Minimum optical phonon frequency, elastic constant C33 and maximum zone-centre phonon frequency without LO shift of crystals of space group P-62m

Calculations with PBE in the unnamed code give the minimum optical phonon frequency, elastic constant C33 and maximum zone-centre phonon frequency without LO shift of the 12 crystals of space group P-62m shown in the table.

| crystal | min. optical phonon at Γ (cm⁻¹) | C33 (GPa) | max. phonon at Γ, no LO shift (cm⁻¹) |
|---|---|---|---|
| TaNb5N6 | 182.3 | 770.80 | 593 |
| Ta2WN3 | 143.9 | 601.98 | 649 |
| CaLiAs | 116.5 | 107.33 | 366 |
| Ni6Sn2P | 98.5 | 162.86 | 397 |
| LiMgP | 87.2 | 148.66 | 456 |
| MgCuP | 83.3 | 180.89 | 316 |
| Mg3ZnIn2 | 67.1 | 68.21 | 222 |
| MgAgP | 58.6 | 128.78 | 287 |
| PdPtSi | 47.5 | 215.52 | 370 |
| Ni6Sn2C | 31.7 | 202.09 | 373 |
| Rb5AuSe3 | 20.2 | 21.20 | 146 |
| Rb5AgSe3 | 20.0 | 20.22 | 146 |

Rb5AgSe3 has the lowest elastic constant C33 (20.22 GPa), and TaNb5N6 the highest (770.80 GPa). The maximum zone-centre phonon frequency without LO shift broadly follows the elastic constant C33: crystals whose elastic constant C33 is higher mostly have a higher maximum zone-centre phonon frequency without LO shift. The tendency does not hold for PdPtSi and LiMgP: the elastic constant C33 of PdPtSi is higher (215.52 GPa against 148.66 GPa), while its maximum zone-centre phonon frequency without LO shift is lower (370 cm⁻¹ against 456 cm⁻¹).